Comparison of films with (10-10) faces that contain tellurium by band gap, electron affinity and ionisation energy

This entry collects 7 films with (10-10) faces that contain tellurium. For each one, the band gap, electron affinity and ionisation energy were calculated with PBE, and the runs were done in VASP 6.6.1. The crystal structures were relaxed beforehand with PBEsol, a different method from the one used for the values here.

\begin{tabular}{lrrrrr}
\hline
crystal & crystal structure & film & band gap (eV) & electron affinity (eV) & ionisation energy (eV) \\
\hline
ZnTe(10-10) & wurtzite & 11.1 Å & 1.718 & 3.396 & 5.11 \\
MgZnCdTe3(10-10) & P6\_3mc & 11.6 Å & 1.610 & 3.679 & 5.29 \\
Zn3TeSe2(10-10) & – & 10 Å, Te at the surface & 1.159 & 3.635 & 4.79 \\
CdTe(10-10) & P3\_121 & 9.1 Å & 0.643 & 4.336 & 4.98 \\
Pb3Te2Se(10-10) & P-3m1 & 15.5 Å & 0.564 & 3.945 & 4.51 \\
PtTe2(10-10) & CdI2 type & 3.5 Å & 0.431 & 4.192 & 4.62 \\
HgTe(10-10) & wurtzite & 15.9 Å & 0.211 & 4.585 & 4.80 \\
\hline
\end{tabular}

The largest electron affinity in the table belongs to HgTe(10-10), at 4.585 eV. At the other end, ZnTe(10-10) has the smallest electron affinity, at 3.396 eV. Crystals with a larger band gap tend to have a smaller electron affinity, though the trend has exceptions. Compare MgZnCdTe3(10-10) with Zn3TeSe2(10-10). The band gap is 1.610 eV for MgZnCdTe3(10-10) and 1.159 eV for Zn3TeSe2(10-10), so MgZnCdTe3(10-10) has the larger band gap. Even so, its electron affinity is larger: 3.679 eV against 3.635 eV. The 3 crystals that contain zinc have a mean electron affinity of 3.570 eV. The others average 4.264 eV.